**Calculated elastic constant C13, shear modulus, elastic constant C44 and maximum zone-centre phonon frequency without LO shift of crystals that contain scandium**

We collect here the elastic constant C13, shear modulus, elastic constant C44 and maximum zone-centre phonon frequency without LO shift of 16 crystals that contain scandium. Each value was computed with SevenNet-0 using SevenNet.

```
crystal              C13 (GPa)  shear modulus (GPa)  C44 (GPa)  max. phonon at Γ, no LO shift (cm⁻¹)
ScHfC2 (R-3m)              142                  125        136                                 749.3
YScAl2O6 (R3)               94                   93         90                                 720.0
ScTaC2 (R-3m)              179                  122        151                                 714.8
LuSc3Al2Ga2O12 (R3)         99                   78         76                                 687.4
YScAlN3 (P3m1)             142                   87        106                                 669.5
Sr2ScBiO6 (P4/mmm)          52                   52         26                                 642.4
ScAuO2 (R-3m)              115                   32         13                                 640.9
ScGaIn4N6 (P3m1)            87                   48         45                                 619.6
Sc3C2Cl (P-3m1)             56                   66         51                                 580.1
Sc2TiBiO6 (R3)              96                   46         49                                 549.6
LiScTe2 (R3m)               14                    6          7                                 279.9
ScNi2Ge2 (I4/mmm)          126                   22         24                                 262.3
ScGaInAs3 (P3m1)            36                   16         15                                 256.4
ScInSe2 (R3m)               27                   15         11                                 212.1
ScTaCo2 (P4/mmm)           128                   32         36                                 210.0
LuScTe2 (R-3m)              52                   19         41                                 192.2
```

In most cases, a higher shear modulus goes with a higher elastic constant C13. Sc3C2Cl runs against this tendency when compared with ScNi2Ge2. Its shear modulus is higher, with 66 GPa as opposed to 22 GPa. Its elastic constant C13, however, is lower, with 56 GPa as opposed to 126 GPa. YScAl2O6 likewise breaks the pattern relative to ScTaCo2. It has the higher shear modulus of the two, 93 GPa compared with 32 GPa. Its elastic constant C13 is nonetheless lower, 94 GPa compared with 128 GPa. Calculations of this kind do not show whether all of these crystals can be made. Some of them exist only on paper.